We start from a table of 10 crystals of space group P-4m2 that contain sulfur. The columns give the lattice parameter a and band gap, which were obtained from r2SCAN calculations run in the unnamed code.

```json
[
  {"crystal": "ZnCuS2", "a (Å)": 3.69, "band gap (eV)": 0.00},
  {"crystal": "Zn3HgS4", "a (Å)": 3.88, "band gap (eV)": 1.56},
  {"crystal": "ZnHgTeS", "a (Å)": 4.23, "band gap (eV)": 0.29},
  {"crystal": "Zn3CdS4", "a (Å)": 3.88, "band gap (eV)": 2.23},
  {"crystal": "HfTiS4", "a (Å)": 4.29, "band gap (eV)": 0.50},
  {"crystal": "ZnPbS2", "a (Å)": 4.06, "band gap (eV)": 0.90},
  {"crystal": "Hf2SiGeS2", "a (Å)": 3.57, "band gap (eV)": 0.00},
  {"crystal": "ZrHfS4", "a (Å)": 4.39, "band gap (eV)": 1.19},
  {"crystal": "Zr2HfTiS8", "a (Å)": 4.35, "band gap (eV)": 0.59},
  {"crystal": "Al3CuP2S2", "a (Å)": 3.81, "band gap (eV)": 1.48}
]
```

The lattice parameter a and the band gap do not seem to follow each other here in any clear way.